## Minimum direct gaps computed for crystals of three elements

Values of minimum direct gaps for 12 crystals of three elements follow. They were calculated with PBE+SOC in GPAW 26.7.0. The structures used here were relaxed with PBEsol in advance. The mean atomic mass requires no calculation, only the formula.

```
crystal,structure,mean atomic mass (u),minimum direct gap (eV)
Al2BN3,P3m1,18,4.06
Al3GaO6,R3,25,4.93
SiGeO4,Cmmm,27,3.08
BaTiO3,P4mm,47,2.22
B3Sb2P,P3m1,51,0.87
GaAlAs2,P-4m2,62,1.06
GaIn2P3,Imm2,65,0.91
CsK3Se6,Cm,72,0.91
AlInAs2,R3m,73,0.46
AlIn2As3,I-4m2,80,0.24
SrCd2As2,P-3m1,92,0.17
Cs2TeI6,Fm-3m,128,1.23
```

The minimum direct gap ranges from 0.17 eV for SrCd2As2 to 4.93 eV for Al3GaO6. On the whole, the minimum direct gap is smaller where the mean atomic mass is higher. Compared with B3Sb2P, Cs2TeI6 has the higher mean atomic mass (128 u against 51 u), yet its minimum direct gap of 1.23 eV is larger than the 0.87 eV of B3Sb2P.